Values: density of states near the Fermi level and maximum atomic spin moment of 10 point defects in crystals that contain nickel, obtained from LDA calculations run in VASP 6.6.1. Structures: relaxed with PBEsol before these calculations.

| crystal | crystal structure | defect | DOS within 0.4 eV of the Fermi level (states/eV per atom) | max. spin moment of an atom (μB) |
|---|---|---|---|---|
| Ti3Ni13 | P-6m2 | 16.7% V | 1.139 | 0.1 |
| InNi3 | Cu3Au type | Ga-doped, cell of 32 atoms | 1.214 | 0.2 |
| Ni | fcc | Mg-doped, cell of 27 atoms | 1.575 | 0.6 |
| MnFe2NiB2 | Fmm2 | Cu-doped, cell of 36 atoms | 0.898 | 1.9 |
| MnNiP | P-62m | 16.7% Pt | 0.704 | 2.2 |
| Mn2CoNiP2 | P2_1/m | 12.5% Fe | 0.720 | 2.3 |
| FeNi | R-3m | Ni vacancy, cell of 31 atoms | 1.310 | 2.3 |
| Fe4CoNi2Pt | P4/mmm | Ga-doped, cell of 32 atoms | 1.061 | 2.4 |
| MnFe2Co4Ni5 | Pmmm | 25% Cu | 1.167 | 2.6 |
| MnFe3Ni12 | P4/mmm | close pair of Co dopants, cell of 16 atoms | 1.098 | 2.7 |

The maximum atomic spin moment is largest for MnFe3Ni12 (close pair of Co dopants), at 2.7 μB, and smallest for Ti3Ni13 with 16.7% V, at 0.1 μB. These data show no clear trend of maximum atomic spin moment with density of states near the Fermi level.